## Calculated effective electron mass and maximum zone-centre phonon frequency without LO shift of crystals that contain aluminium

The table below lists the effective electron mass and maximum zone-centre phonon frequency without LO shift of 14 crystals that contain aluminium, as they were calculated with LDA in VASP 6.6.1.

```
crystal            structure  electron mass (mₑ)  max. phonon at Γ, no LO shift (cm⁻¹)
NaAlO2                  R-3m                 0.4                                   677
AlP                 wurtzite                 0.3                                   438
AlAuO2                  R-3m                 0.6                                   718
Al2GaAs3               I-4m2                 0.1                                   389
YAlO3                   P3m1                 0.4                                   733
LaScAl2O6                R32                 2.0                                   783
Al3InN4                Pm-3m                 0.4                                   753
Sc2AlGaO6                 Cm                 0.6                                   833
Al2SbAs               Pmn2_1                 0.3                                   364
AlGeTe3                P-31m                 0.4                                   291
LaAlO3      cubic perovskite                 0.5                                   702
AlInAs2                P-4m2                 0.1                                   350
LaAlO3                  R-3c                 0.7                                   778
ScAlGaInO6                R3                 0.4                                   685
```

Where the effective electron mass was larger, the maximum zone-centre phonon frequency without LO shift was mostly higher too. This did not hold for AlGeTe3 and AlP. The effective electron mass of AlGeTe3 was larger (0.4 mₑ against 0.3 mₑ), while its maximum zone-centre phonon frequency without LO shift was lower (291 cm⁻¹ against 438 cm⁻¹). The comparison of LaAlO3 (cubic perovskite) with Al3InN4 gave one more exception. In spite of the larger effective electron mass of LaAlO3 (cubic perovskite), 0.5 mₑ compared with 0.4 mₑ, its maximum zone-centre phonon frequency without LO shift of 702 cm⁻¹ was lower than the 753 cm⁻¹ of Al3InN4. Crystals that contain oxygen, of which there were 8, had a mean maximum zone-centre phonon frequency without LO shift of 739 cm⁻¹, compared with 431 cm⁻¹ for all others. Such calculations left open whether all these crystals could be made. Some of them had never existed except on paper.